**Calculated bulk modulus, band gap and shear modulus of crystals that contain oxygen**

The table gives bulk modulus, band gap and shear modulus for 18 crystals that contain oxygen, calculated with r2SCAN in VASP 6.6.1. The column of mean atomic mass needs no calculation, only the formula.

| crystal | structure | bulk modulus (GPa) | band gap (eV) | mean atomic mass (u) | shear modulus (GPa) |
|---|---|---|---|---|---|
| ScWO4 | Cmmm | 220 | 0.00 | 48.8 | 92.51 |
| MgHfO3 | R3m | 133 | 2.46 | 50.2 | 24.11 |
| Sc2O3 | Pnma | 191 | 2.89 | 27.6 | 86.51 |
| RuWO4 | P-42_1m | 280 | 0.27 | 58.2 | 105.59 |
| HfGeO4 | P-42_1m | 235 | 3.21 | 52.5 | 124.24 |
| SiO2 | I-42d | 23 | 6.53 | 20.0 | 32.74 |
| BaSrAgSbO6 | I-4 | 120 | 1.04 | 55.1 | 45.25 |
| Mg2Al3GaO8 | R-3m | 200 | 5.32 | 23.4 | 102.49 |
| CaMoO3 | cubic perovskite | 207 | 0.00 | 36.8 | 71.29 |
| Gd2O3 | P-4m2 | 111 | 1.64 | 72.5 | 46.76 |
| AlGaO3 | R3c | 245 | 4.74 | 28.9 | 134.14 |
| CaTa2O6 | Fm-3m | 223 | 2.60 | 55.3 | 117.60 |
| Ba2YTaO6 | Fm-3m | 151 | 3.98 | 64.1 | 87.65 |
| WO | Pm-3m | 325 | 0.00 | 99.9 | 115.23 |
| ScSbO3 | R3m | 88 | 3.89 | 42.9 | 36.53 |
| BaWO3 | cubic perovskite | 206 | 0.00 | 73.8 | 99.95 |
| AgNbO3 | C2/m | 67 | 2.05 | 49.8 | 22.84 |
| Zr2SiGeO8 | I-4m2 | 219 | 5.22 | 34.3 | 98.01 |

- At the top of the range in shear modulus stands AlGaO3, with 134.14 GPa. At the bottom stands AgNbO3, with 22.84 GPa.
- The bulk modulus and the shear modulus broadly rise together in this table.
- One exception: ScWO4 has a higher bulk modulus than Mg2Al3GaO8, 220 GPa against 200 GPa, but a lower shear modulus, 92.51 GPa against 102.49 GPa.